**Table of effective electron mass and mean nearest-neighbour distance for crystals of space group Pm**

Below are calculated values of effective electron mass and mean nearest-neighbour distance for 16 crystals of space group Pm. All calculations used PBEsol in GPAW 26.7.0. Whether all listed crystals can be made is not established by these calculations. Some are known only on paper.

```
crystal         electron mass (mₑ)  mean nearest-neighbour distance (Å)
Na6Mn2AsPC2O14               0.558                                1.725
LiAuH2S2                     0.235                                1.716
Al3Ga2InAs6                  0.065                                2.471
Hf2GeN4                      0.410                                1.952
CsSrBr2Cl                    0.372                                3.041
AlInAsP                      0.089                                2.454
GePbTe2                      0.159                                2.890
Si2Ge3SnN8                   0.308                                1.806
SiGe3Sn2N8                   0.227                                1.845
Cd10Te8SeS                   0.052                                2.725
Mg2Sn2SeS3                   0.298                                2.702
CsKGe2Br6                    0.534                                2.697
Al2GaInSe2S4                 0.327                                2.342
GaInSeS                      0.302                                2.484
Ge3Sn3N8                     0.158                                1.902
MgZn2CdO4                    0.160                                1.990
```

The data give no clear link between the mean nearest-neighbour distance and the effective electron mass. The mean nearest-neighbour distance is largest for CsSrBr2Cl, at 3.041 Å, and smallest for LiAuH2S2, at 1.716 Å.